### Comparing crystals of space group Amm2 that contain sulfur by effective electron mass and band gap

For each of 7 crystals of space group Amm2 that contain sulfur, the table gives the effective electron mass and band gap, computed with PBEsol using the VASP 6.6.1 code.

```
crystal,electron mass (mₑ),band gap (eV)
MgCdS2O8,0.48,3.68
CaCdS2O8,0.52,3.49
SrCdS2O8,0.52,2.97
CsK5S6,0.50,1.46
Cu5PS4Cl2,0.23,1.25
Li2Ga4CuAgS8,0.21,1.16
Zr3HfS8,0.16,0.75
```

Averaged over the 3 crystals that contain cadmium, the effective electron mass is 0.51 mₑ. For the others, it is 0.28 mₑ. Where the band gap is larger, the effective electron mass is usually larger as well. The comparison of MgCdS2O8 with SrCdS2O8 goes against the trend. With 3.68 eV to 2.97 eV, MgCdS2O8 has the larger band gap, but with 0.48 mₑ to 0.52 mₑ, its effective electron mass is the smaller of the two. Not all of these crystals have necessarily been made, and calculations like these cannot show whether they can be. Some exist only in theory.